Calculated distance to the site's neighbours and change in volume per atom for cobalt-doped crystals

For 13 cobalt-doped crystals I calculated the distance to the site's neighbours and change in volume per atom with PBEsol, using VASP 6.6.1, and collected the results below.

```
crystal     crystal structure                                                               defect  mean distance to neighbours (Å)  change in volume (%)
Si3Sn                     R3m                                           Co-doped, cell of 28 atoms                             2.28                  -2.2
ZrPtGe           half-Heusler                                           Co-doped, cell of 24 atoms                             2.54                  -1.7
Ga3InP4                 P-43m                                           Co-doped, cell of 32 atoms                             2.20                  -1.6
RuB2                     Pmmn                                           Co-doped, cell of 24 atoms                             2.12                  -1.6
MgNi4O8                  R-3m                                           Co-doped, cell of 26 atoms                             1.91                  -1.5
Si                    diamond                                           Co-doped, cell of 32 atoms                             2.22                  -1.3
TaRuSb           half-Heusler                                           Co-doped, cell of 24 atoms                             2.59                  -1.2
CrInO3                    R3c                                           Co-doped, cell of 40 atoms                             1.96                  -1.0
OsAs2                    Pnnm  Co-doped, +0.5% biaxial strain in the (010) plane, cell of 24 atoms                             2.41                  -0.6
NiTe2                    Pa-3                                           Co-doped, cell of 24 atoms                             2.55                  -0.5
Sc2Ni2BiSb                R3m                                           Co-doped, cell of 24 atoms                             2.61                   0.0
InCuO2                   R-3m                                           Co-doped, cell of 28 atoms                             1.79                   0.2
TiMnNi2O6                  R3                                           Co-doped, cell of 40 atoms                             2.02                   0.2
```

Co-doped Sc2Ni2BiSb has the largest distance to the site's neighbours in the table at 2.61 Å, and Co-doped InCuO2 the smallest at 1.79 Å. Distance to the site's neighbours and change in volume per atom don't follow each other in any obvious way here. For the 4 crystals that contain oxygen, the distance to the site's neighbours averages 1.92 Å. The others average 2.39 Å.